Poisson's ratio and shear modulus of crystals with the rock-salt structure, calculated values

Below are 9 crystals with the rock-salt structure with their Poisson's ratio and shear modulus. The values were calculated with LDA, using SIESTA 5.4.2.

```
crystal  Poisson's ratio  shear modulus (GPa)
BN                 0.149               375.45
GeS                0.199                57.25
VC                 0.222               231.79
NbC                0.224               228.82
TaC                0.226               245.30
CaTe               0.244                28.04
VN                 0.283               182.92
SiSn               0.341                26.17
HgTe               0.370                24.13
```

As a tendency, a higher shear modulus goes with a lower Poisson's ratio. Compare TaC with GeS: shear modulus 245.30 GPa against 57.25 GPa, Poisson's ratio 0.226 against 0.199. The shear modulus of TaC is higher, and still its Poisson's ratio is higher. The shear modulus ranges from 24.13 GPa for HgTe to 375.45 GPa for BN.